# Fermi velocity, volume per atom, density and density of states near the Fermi level of crystals of space group P4mm

Let's look at 10 crystals of space group P4mm. We use VASP with PBEsol to calculate their Fermi velocity, volume per atom, density and density of states near the Fermi level, and the table sums them up.

| crystal | mean Fermi velocity (×10⁵ m/s) | volume per atom (Å³) | density (g/cm³) | DOS within 0.2 eV of the Fermi level (states/eV per atom) |
|---|---|---|---|---|
| GaTlTeSe | 6.5 | 25.33 | 7.88 | 0.40 |
| ZrTaZnPt | 3.8 | 16.99 | 13.01 | 0.92 |
| Pd2SiGe | 7.5 | 14.66 | 8.88 | 0.25 |
| TiTaCoRu | 2.9 | 14.09 | 11.46 | 0.89 |
| TiCoIr2 | 2.3 | 13.52 | 15.08 | 1.07 |
| NiIrRuGe | 2.8 | 12.98 | 13.59 | 1.08 |
| TiVMnRu | 4.3 | 12.81 | 8.26 | 0.30 |
| TiVMnCu | 2.2 | 12.61 | 7.15 | 1.06 |
| TiVMnNi | 2.2 | 12.20 | 7.23 | 1.26 |
| TiVMnCo | 2.3 | 12.01 | 7.35 | 0.90 |

If we split the table, the 6 crystals that contain titanium average 2.7 ×10⁵ m/s in Fermi velocity, while the rest average 5.2 ×10⁵ m/s. If we compare any two crystals, the one with the higher density of states near the Fermi level most often has the lower Fermi velocity. NiIrRuGe breaks this: its density of states near the Fermi level is 1.08 states/eV per atom against 1.06 states/eV per atom for TiVMnCu, so it has the higher density of states near the Fermi level, yet its Fermi velocity of 2.8 ×10⁵ m/s is higher than the 2.2 ×10⁵ m/s of TiVMnCu.